Below, 12 crystals of space group R3m are listed together with their shear modulus, elastic constant C44 and basal-plane lattice thermal conductivity at 300 K. All values were computed in the unnamed code with PBEsol.

```
crystal     shear modulus (GPa)  C44 (GPa)  basal-plane lattice thermal conductivity at 300 K (W/(m K))
In5Sb3P2                     22       20.4                                                            9
AlGa4As2P3                   48       41.9                                                           32
Cd5Te4Se                     14       12.4                                                            4
Al5As3P2                     42       36.9                                                           48
Ga7Sb6As                     32       28.6                                                           19
Ga4SbAs2P                    38       35.3                                                           22
Al4CdAs4S                    34       29.5                                                           21
Ga4In3Sb7                    24       22.4                                                           10
Zn3CdSeS3                    27       23.7                                                           12
Zn5Te2Se2S                   27       23.3                                                           10
Al3GaInSb5                   27       24.3                                                           15
B5SbAsP3                    121      114.2                                                          209
```

Shear modulus and elastic constant C44 are positively correlated in this set: crystals whose shear modulus is higher mostly have a higher elastic constant C44.